Each of the 7 crystals of the NiAs type that contain arsenic in the table was calculated with PET-OMAD-S in UPET, and the rows give the resulting shear modulus, lattice parameter a and bulk modulus.

| crystal | shear modulus (GPa) | a (Å) | bulk modulus (GPa) |
|---|---|---|---|
| InAs | 15 | 3.9484 | 63.55 |
| CdAs | 13 | 4.1513 | 69.14 |
| GaAs | 11 | 3.7360 | 75.91 |
| AlAs | 28 | 3.7462 | 83.23 |
| TiAs | 55 | 3.5518 | 117.09 |
| NiAs | 43 | 3.6071 | 143.01 |
| NbAs | 88 | 3.3988 | 151.90 |

The bulk modulus and the lattice parameter a move mostly in opposite directions: a higher bulk modulus usually goes with a smaller lattice parameter a. CdAs and InAs go against this tendency: CdAs has the higher bulk modulus (69.14 GPa against 63.55 GPa), yet its lattice parameter a is larger, 4.1513 Å against 3.9484 Å. The largest lattice parameter a in this set belongs to CdAs (4.1513 Å) and the smallest to NbAs (3.3988 Å). For AlAs 3.7462 Å, GaAs 3.7360 Å, InAs 3.9484 Å, with a single element moving down its group, the lattice parameter a follows no monotonic course.